### Calculated mean nearest-neighbour distance and surface energy of films that contain palladium

Values: mean nearest-neighbour distance and surface energy of 13 films that contain palladium, obtained from SevenNet-0 calculations run in SevenNet.

```
crystal          crystal structure    film  mean nearest-neighbour distance (Å)  surface energy (J/m²)
BaPd2BiSb(010)                Pmm2  12.2 Å                                 2.86                   0.43
AuPdSn8(010)                  C222  17.4 Å                                 2.81                   0.18
MgPd2Pt5(100)               I4/mmm   5.8 Å                                 2.73                   1.73
PdGe(001)                     Pnma   9.3 Å                                 2.52                   0.77
Fe2CoPd(110)                P4/mmm   5.8 Å                                 2.49                   1.65
NiPd2RuGe2(100)             P4/nmm   3.6 Å                                 2.46                   1.42
NiPd(11-20)                   R-3m   5.3 Å                                 2.46                   1.65
MnCoNiPd(110)                 Pmm2   6.5 Å                                 2.45                   1.19
Ni4Pd(100)                    C2/m  10.8 Å                                 2.43                   1.58
Pd2Si(10-10)                 P-62m  11.2 Å                                 2.43                   1.04
PdPtSi2(100)                Pmn2_1   5.3 Å                                 2.39                   0.85
CoPdSi2(100)                  P2_1   9.2 Å                                 2.37                   0.73
NiPdSi4(11-20)                R-3m   5.9 Å                                 2.32                   0.74
```

BaPd2BiSb(010) has the largest mean nearest-neighbour distance in the table, 2.86 Å, and NiPdSi4(11-20) the smallest, 2.32 Å. These data show no clear trend of mean nearest-neighbour distance with surface energy.